Calculated density, formation energy and volume per atom for crystals of space group Pmm2

The density, formation energy and volume per atom of 11 crystals of space group Pmm2, calculated at the MACE-MPA-0 level with MACE, are listed in the table.

<table>
<tr><th>crystal</th><th>density (g/cm³)</th><th>formation energy (eV/atom)</th><th>volume per atom (Å³)</th></tr>
<tr><td>RhIr5</td><td>20.5</td><td>0.056</td><td>14.37</td></tr>
<tr><td>SiGe</td><td>3.9</td><td>0.017</td><td>21.71</td></tr>
<tr><td>Zn3Pd3As2</td><td>8.8</td><td>-0.242</td><td>15.75</td></tr>
<tr><td>Ni8SiGe3</td><td>8.5</td><td>-0.330</td><td>11.65</td></tr>
<tr><td>MgVPBr</td><td>3.0</td><td>-0.357</td><td>25.39</td></tr>
<tr><td>Nb2Se5</td><td>5.1</td><td>-0.387</td><td>26.98</td></tr>
<tr><td>ZnCd3Te2SeS</td><td>5.2</td><td>-0.547</td><td>30.50</td></tr>
<tr><td>Ta2S5</td><td>5.5</td><td>-0.595</td><td>22.62</td></tr>
<tr><td>ZrHf2MoN4</td><td>10.8</td><td>-1.431</td><td>11.58</td></tr>
<tr><td>Sr2CdGeO5</td><td>5.1</td><td>-2.027</td><td>15.95</td></tr>
<tr><td>Ba2SrTi3O9</td><td>5.5</td><td>-3.250</td><td>13.05</td></tr>
</table>

The volumes per atom range from 11.58 Å³ for ZrHf2MoN4 to 30.50 Å³ for ZnCd3Te2SeS. A broad inverse correlation between density and volume per atom is observed, with a higher density mostly going together with a smaller volume per atom. An exception is provided by ZnCd3Te2SeS and SiGe: ZnCd3Te2SeS has the higher density (5.2 g/cm³ against 3.9 g/cm³), yet its volume per atom is larger (30.50 Å³ against 21.71 Å³). The mean atomic mass of ZnCd3Te2SeS, 96.11 u, exceeds that of SiGe, 50.36 u, and this is why ZnCd3Te2SeS is the denser crystal even though its volume per atom is larger.